Calculated formation energy, band gap and volume per atom of crystals that contain magnesium

All values in the table were calculated with PBEsol in VASP and give the formation energy, band gap and volume per atom of 13 crystals that contain magnesium.

```
crystal              formation energy (eV/atom)  band gap (eV)  volume per atom (Å³)
BaSrMg4 (P6_3mc)                          −0.10            0.0                 31.40
MgCd3Te2Se2 (P3m1)                        −0.56            0.5                 30.93
La6MgAl (P4/mmm)                          −0.11            0.0                 30.35
Mg4Hg2Te3Se3 (P3m1)                       −0.72            0.0                 30.26
Mg2ZnHgTe2S2 (Fmm2)                       −0.70            0.9                 26.90
MgHg5Se3S3 (P3m1)                         −0.37            0.0                 26.71
Mg6SnP (Amm2)                             −0.11            0.0                 21.61
MgZnAgPb (F-43m)                           0.09            0.0                 20.55
Mg2SiSnN4 (Ama2)                          −0.80            0.8                 12.23
MgGeO2 (Cmc2_1)                           −1.81            1.8                 11.83
SrLi2MgAsPO8 (P3)                         −2.43            4.3                 11.15
MgPt3O6 (Cmmm)                            −1.09            0.3                 11.13
Mg2ZnCdO4 (P4/mmm)                        −1.92            0.2                 10.66
```

Among these crystals, MgZnAgPb has the highest formation energy, at 0.09 eV/atom, and SrLi2MgAsPO8 the lowest formation energy, at −2.43 eV/atom. Crystals with a higher formation energy tend to have a smaller band gap.

Mg2ZnHgTe2S2 runs against this tendency: its formation energy is higher than that of Mg2ZnCdO4 (−0.70 eV/atom vs. −1.92 eV/atom), but its band gap is larger (0.9 eV vs. 0.2 eV). The same holds for MgCd3Te2Se2 and Mg4Hg2Te3Se3: although the formation energy of MgCd3Te2Se2 (−0.56 eV/atom) is higher than that of Mg4Hg2Te3Se3 (−0.72 eV/atom), the band gap of MgCd3Te2Se2 (0.5 eV) is larger than that of Mg4Hg2Te3Se3 (0.0 eV). For the 4 crystals that contain oxygen, the mean formation energy is −1.81 eV/atom, compared with −0.38 eV/atom for the rest.